Crystals that contain nickel: formation energy, density and mean nearest-neighbour distance

Below are the formation energy, density and mean nearest-neighbour distance of 8 crystals that contain nickel. The calculations used PET-OMat-S as implemented in UPET. The mean atomic mass was obtained from the formula and is not an output of the runs.

\begin{tabular}{lrrrr}
\hline
crystal & mean atomic mass (u) & formation energy (eV/atom) & density (g/cm³) & mean nearest-neighbour distance (Å) \\
\hline
NiCu2Sn (Heusler) & 76.12 & 0.03 & 9.09 & 2.624 \\
Ni7Pd2Sn3 (P3m1) & 81.65 & -0.18 & 9.78 & 2.547 \\
In3Ni6CuAu2 (Pmm2) & 96.18 & 0.00 & 9.73 & 2.527 \\
Al2FeNi5 (I4/mmm) & 50.41 & -0.37 & 7.31 & 2.512 \\
Ni5Pd3Si2Ge6 (Pm) & 69.04 & -0.35 & 7.94 & 2.402 \\
NiSi (NiAs type) & 43.39 & -0.38 & 5.62 & 2.354 \\
V3Co2NiSi3 (P3m1) & 45.96 & -0.29 & 5.63 & 2.335 \\
V2CoNiSi2 (R3m) & 45.95 & -0.47 & 5.70 & 2.334 \\
\hline
\end{tabular}

The formation energy ranges from −0.47 eV/atom for V2CoNiSi2 to 0.03 eV/atom for NiCu2Sn. There is a tendency for the formation energy to be higher when the mean atomic mass is higher. The tendency does not hold for Ni7Pd2Sn3 and NiCu2Sn. Although Ni7Pd2Sn3 has a higher mean atomic mass (81.65 u against 76.12 u), its formation energy of −0.18 eV/atom is lower than the 0.03 eV/atom of NiCu2Sn. The 4 crystals that contain silicon have a mean formation energy of −0.37 eV/atom, the others a mean of −0.13 eV/atom. Not all of these crystals are necessarily possible to make, and calculations of this kind cannot decide this. Some exist only on paper.